For 8 crystals that contain copper, the degree of spin polarisation near the Fermi level, maximum atomic spin moment and density of states near the Fermi level given below were obtained from r2SCAN calculations performed with the unnamed code. Structural relaxation had been carried out beforehand using PBE. Only the mean atomic mass is taken directly from the formula rather than from the calculations.

```
crystal    structure  degree of spin polarisation (%)  max. spin moment of an atom (μB)  mean atomic mass (u)  DOS within 0.2 eV of the Fermi level (states/eV per atom)
GaInCuO4         R3m                               94                              0.69                  44.6                                                      0.151
ZnCu2SiO4      P-3m1                               58                              0.13                  35.6                                                      0.251
Cu2HgSiO4      P-3m1                               69                              0.17                  52.5                                                      0.322
Mg4CuO5         R-3m                              100                              0.66                  24.1                                                      0.429
Ni2Cu5          R-3m                               34                              0.46                  62.2                                                      0.530
Co2Cu3          R-3m                               50                              1.96                  61.7                                                      0.553
CoCu            C2/m                               65                              1.95                  61.2                                                      0.722
CoNiCu          Fmm2                               65                              2.04                  60.4                                                      0.832
```

In general, a larger maximum atomic spin moment is accompanied by a higher density of states near the Fermi level. An exception is GaInCuO4: its maximum atomic spin moment (0.69 μB) is larger than that of Cu2HgSiO4 (0.17 μB), yet its density of states near the Fermi level (0.151 states/eV per atom) is lower than that of Cu2HgSiO4 (0.322 states/eV per atom). Of all entries, CoNiCu shows the highest density of states near the Fermi level, 0.832 states/eV per atom, and GaInCuO4 the lowest, 0.151 states/eV per atom.